## Computed electron affinity, minimum direct gap and ionisation energy for films with (11-20) faces

Listed are 10 films with (11-20) faces with their electron affinity, minimum direct gap and ionisation energy, each calculated with PBEsol in Quantum ESPRESSO 7.5.

```
crystal            crystal structure                    film  electron affinity (eV)  minimum direct gap (eV)  ionisation energy (eV)
Na2HCl(11-20)                      –  7 Å, Cl at the surface                     1.5                      3.4                     4.8
Y2O3(11-20)                    P-3m1                   3.6 Å                     1.8                      3.2                     4.6
Li2Ga2TeS3(11-20)                  –  8 Å, Te at the surface                     4.1                      1.7                     5.8
GaInAsN(11-20)                   R3m                   3.6 Å                     4.0                      1.6                     5.3
Y2ScAlN4(11-20)                  R3m                   6.5 Å                     2.0                      1.3                     3.3
Si5Sn(11-20)                    P3m1         7.9 Å, H-capped                     3.6                      1.1                     4.7
Cd4As2S(11-20)                  P3m1                   8.9 Å                     4.3                      0.9                     5.1
ScGaN2(11-20)                   R-3m                   7.8 Å                     3.2                      0.8                     4.0
MgHgO2(11-20)                   P3m1                  10.1 Å                     6.0                      0.6                     6.5
In2B2P3N(11-20)                    –   7 Å, N at the surface                     4.1                      0.5                     4.6
```

A larger electron affinity mostly goes with a smaller minimum direct gap. An exception is Li2Ga2TeS3(11-20): its electron affinity is larger than that of ScGaN2(11-20) (4.1 eV against 3.2 eV), yet its minimum direct gap is larger (1.7 eV against 0.8 eV).